Calculated density, band gap and volume per atom of crystals that contain zirconium

Calculations with TM in VASP 6.6.1 provided the density, band gap and volume per atom of the 11 crystals that contain zirconium listed here. Mean atomic masses are obtained from the chemical formula, not from the calculations.

```
crystal     structure  density (g/cm³)  band gap (eV)  mean atomic mass (u)  volume per atom (Å³)
ZrCo2Si2       I4/mmm             6.69           0.00                  53.1                  13.2
ZrTaCo4Si4       Cmmm             8.06           0.00                  62.0                  12.8
ZrN         rock salt             7.27           0.00                  52.6                  12.0
Zr4CN            Cmmm             6.56           0.00                  65.2                  16.5
Ba2ZrTiS6       Fm-3m             4.28           0.15                  60.6                  23.5
Ba2ZrTiO6       Fm-3m             6.14           2.46                  51.0                  13.8
Ba2ZrTiO6        P4mm             6.07           2.48                  51.0                  13.9
Ba2ZrPbO6       Fm-3m             7.25           2.48                  66.9                  15.3
ZrSi3O8          Cmmm             4.62           2.94                  25.3                   9.1
ZrO2         P4_2/nmc             6.02           4.10                  41.1                  11.3
ZrSiO4       I4_1/amd             4.60           4.73                  30.6                  11.0
```

As a tendency, the band gap is smaller for the crystals with a higher mean atomic mass. Ba2ZrPbO6 and ZrN run against this tendency. The mean atomic mass is 66.9 u for Ba2ZrPbO6 and 52.6 u for ZrN, but the band gap of Ba2ZrPbO6, 2.48 eV, is larger than that of ZrN, 0.00 eV. Averaged over the 6 crystals that contain oxygen, the band gap is 3.20 eV, compared with 0.03 eV for the rest. Not all of these crystals are necessarily accessible in practice. The calculations do not address this, and some structures are purely hypothetical.